# Computed Poisson's ratio, net spin moment per atom and longitudinal speed of sound of selected crystals that contain aluminium

Below are the Poisson's ratio, net spin moment per atom and longitudinal speed of sound of 6 crystals that contain aluminium. None of these values is measured: each was calculated with PBEsol, using the unnamed code. Bear in mind that these calculations say nothing about whether every crystal here can be synthesised. Some are known only as computed structures.

<table>
<tr><th>crystal</th><th>Poisson's ratio</th><th>net moment per atom (μB)</th><th>longitudinal speed of sound (km/s)</th></tr>
<tr><td>Al6Co3PtRu2 (P4/mmm)</td><td>0.283</td><td>0.034</td><td>6.403</td></tr>
<tr><td>TiAlCu (Imma)</td><td>0.242</td><td>0.293</td><td>6.767</td></tr>
<tr><td>Al2CoRh (C2/m)</td><td>0.315</td><td>0.161</td><td>6.159</td></tr>
<tr><td>Al3FeNi4 (Cmmm)</td><td>0.345</td><td>0.372</td><td>6.226</td></tr>
<tr><td>AlIn2Fe3Co6 (Immm)</td><td>0.317</td><td>1.259</td><td>5.832</td></tr>
<tr><td>Ti4Al3CoCu8 (P4/mmm)</td><td>0.325</td><td>0.217</td><td>5.756</td></tr>
</table>

On the whole, the longitudinal speed of sound is lower where the Poisson's ratio is higher. Al3FeNi4 and AlIn2Fe3Co6 go against this tendency. The Poisson's ratio is higher for Al3FeNi4 (0.345) than for AlIn2Fe3Co6 (0.317), whereas the longitudinal speed of sound of Al3FeNi4, 6.226 km/s, is higher than that of AlIn2Fe3Co6, 5.832 km/s. The longitudinal speed of sound ranges from 5.756 km/s for Ti4Al3CoCu8 to 6.767 km/s for TiAlCu.